Crystals that contain indium: minimum optical phonon frequency and bulk modulus

Calculations with r2SCAN in the unnamed plane-wave code give the minimum optical phonon frequency and bulk modulus of the 7 crystals that contain indium shown in the table. The mean atomic mass follows directly from the composition and is not a result of the calculations.

```
crystal     structure  min. optical phonon at Γ (cm⁻¹)  mean atomic mass (u)  bulk modulus (GPa)
GaIn5SbAs5       P3m1                             26.1                  95.0               55.24
GaIn3Sb2P2       Cmm2                             50.9                  90.0               56.32
ZrIn3N4         Pm-3m                            122.8                  61.5              185.17
GaIn5N6          Pmm2                             66.3                  60.7              145.45
ScIn3N4          P3m1                             68.1                  55.7              142.27
AlGaInP3           Cm                             85.6                  50.7               81.53
ScAlIn2O4       P-3m1                             44.6                  45.7              139.59
```

Among these crystals the bulk modulus is highest for ZrIn3N4 (185.17 GPa) and lowest for GaIn5SbAs5 (55.24 GPa). In most cases the minimum optical phonon frequency is higher where the bulk modulus is higher. Although the bulk modulus of GaIn5N6 is higher than that of AlGaInP3 (145.45 GPa against 81.53 GPa), its minimum optical phonon frequency is lower (66.3 cm⁻¹ against 85.6 cm⁻¹). The 3 crystals that contain nitrogen have a mean bulk modulus of 157.63 GPa, the others one of 83.17 GPa.